Computed maximum zone-centre phonon frequency without LO shift, lattice parameter a and band gap for crystals of space group P6_3/mmc

For 11 crystals of space group P6_3/mmc, the maximum zone-centre phonon frequency without LO shift, lattice parameter a and band gap were computed with PBE+D3(BJ) in GPAW, and the results appear in the table.

```
crystal  max. phonon at Γ, no LO shift (cm⁻¹)  a (Å)  band gap (eV)
WS2                                    439.65   3.15          0.874
WSe2                                   306.94   3.28          0.853
MoS2                                   470.38   3.15          0.757
MoSe2                                  350.90   3.28          0.715
InTe                                   204.42   4.30          0.263
NbSe2                                  302.45   3.42          0.000
TaS2                                   397.72   3.30          0.000
NbS2                                   398.97   3.30          0.000
Al                                     338.86   2.81          0.000
GaTe                                   286.57   4.07          0.000
TaTe2                                  222.90   3.64          0.000
```

No crystal in the table exceeded the maximum zone-centre phonon frequency without LO shift of MoS2, which came to 470.38 cm⁻¹, and none fell below the 204.42 cm⁻¹ of InTe. The lattice parameter a and the maximum zone-centre phonon frequency without LO shift tended to move in opposite directions in this table. The tendency did not hold for NbS2 and Al. Although NbS2 had the larger lattice parameter a, 3.30 Å against 2.81 Å, its maximum zone-centre phonon frequency without LO shift was higher (398.97 cm⁻¹ against 338.86 cm⁻¹). A similar departure appeared when TaS2 was set beside WSe2. Although the lattice parameter a of TaS2 was larger, at 3.30 Å to 3.28 Å, its maximum zone-centre phonon frequency without LO shift was higher, at 397.72 cm⁻¹ against 306.94 cm⁻¹. Among the 4 crystals that contain sulfur, the maximum zone-centre phonon frequency without LO shift averaged 426.68 cm⁻¹, against 287.58 cm⁻¹ among the rest.